### Electron affinity, minimum direct gap and ionisation energy of films that contain arsenic

For each of 6 films that contain arsenic, the table gives electron affinity, minimum direct gap and ionisation energy. These are LDA results obtained with CP2K. The calculations use structures relaxed earlier with PBEsol.

| crystal | crystal structure | film | electron affinity (eV) | minimum direct gap (eV) | ionisation energy (eV) |
|---|---|---|---|---|---|
| Al2GaAs3(100) | I-4m2 | 8.0 Å | 4.238 | 1.56 | 5.29 |
| InAs(10-10) | wurtzite | 3.7 Å | 3.831 | 1.41 | 5.18 |
| AlGa2SbAs2(11-20) | P3m1 | 8.3 Å | 4.174 | 1.07 | 4.99 |
| Ga2InAsP2(010) | Imm2 | 12.0 Å | 4.595 | 0.90 | 5.14 |
| Ga2InSbAs2(11-20) | P3m1 | 8.4 Å | 4.054 | 0.86 | 4.86 |
| AgAsPI(110) | Pmm2 | 5.5 Å | 4.773 | 0.28 | 5.05 |

The largest minimum direct gap belongs to Al2GaAs3(100), at 1.56 eV. The smallest belongs to AgAsPI(110), at 0.28 eV. Crystals with a larger minimum direct gap mostly have a higher ionisation energy as well. One exception: AlGa2SbAs2(11-20), with minimum direct gap 1.07 eV, has an ionisation energy of 4.99 eV, while Ga2InAsP2(010), with minimum direct gap 0.90 eV, has 5.14 eV. So AlGa2SbAs2(11-20) has the larger minimum direct gap but its ionisation energy is lower.